Each row is one of 14 point defects in crystals that contain tungsten, with its distance to the site's neighbours and change in volume per atom as calculated with rev-vdW-DF2 in VASP 6.6.1.

```
crystal,crystal structure,defect,mean distance to neighbours (Å),change in volume (%)
WMoTe3Se,P-3m1,"Cl-doped, cell of 36 atoms",2.498,-1.1
ReW2MoSe8,Pmm2,"P-doped, cell of 24 atoms",2.436,-2.2
TaWSeS3,P3m1,16.7% Sb,2.995,3.0
ZrWTeSe3,P-3m1,16.7% In,2.779,0.0
WMoSe2S2,Pm,12.5% P,2.407,-0.6
WMoTeSe3,P-3m1,16.7% In,2.850,1.9
W4Te3Se5,Cm,10% P,2.406,-0.8
W4Te7Se,P3m1,"Sb-doped, cell of 36 atoms",2.889,2.8
WTe2,P6_3/mmc,25% P,2.423,-7.5
W2Se3S,P3m1,"I-doped, cell of 24 atoms",2.777,0.9
WMoTe4,P-6m2,6.25% Br,2.636,-0.8
W3MoTe2Se6,P3m1,"Nb-doped, cell of 36 atoms",2.666,0.4
Ti2WMoTe8,P3m1,"P-doped, cell of 36 atoms",2.426,0.3
WMoSe4,P-3m1,4.17% As,2.545,-0.5
```

Broadly, crystals with a larger change in volume per atom also have a larger distance to the site's neighbours, though not every pair follows this. One exception is P-doped Ti2WMoTe8 against WMoTe4 with 6.25% Br: P-doped Ti2WMoTe8 has the larger change in volume per atom (0.3 % against −0.8 %), yet its distance to the site's neighbours is smaller, 2.426 Å against 2.636 Å.